The mean nearest-neighbour distance and band gap of 10 crystals that contain yttrium were computed with PBEsol in VASP 6.6.1. The table collects the results.

| crystal | structure | mean nearest-neighbour distance (Å) | band gap (eV) |
|---|---|---|---|
| LaY3Sc4O12 | Pm | 2.118 | 4.27 |
| YHf2TaO8 | I-4 | 1.999 | 3.83 |
| Y2O3 | P2_1/m | 2.241 | 2.73 |
| Y2Sc2InN5 | R3m | 2.314 | 0.52 |
| YIn3C3 | P6_3/mmc | 2.305 | 0.41 |
| Y3AlN4 | Cmmm | 2.302 | 0.31 |
| LaYSi | I4/mmm | 3.063 | 0.00 |
| Y4SbAsS3 | P-6m2 | 2.756 | 0.00 |
| YCd3Si2 | P6/mmm | 2.878 | 0.00 |
| YPbS2 | P4/mmm | 2.844 | 0.00 |

Crystals that contain oxygen (3 of them) have a mean band gap of 3.61 eV, compared with 0.18 eV for the others. Where the mean nearest-neighbour distance is larger, the band gap is usually smaller. For Y2Sc2InN5 and Y3AlN4 the order is not as expected. Y2Sc2InN5 has a larger mean nearest-neighbour distance (2.314 Å against 2.302 Å) and a larger band gap (0.52 eV against 0.31 eV).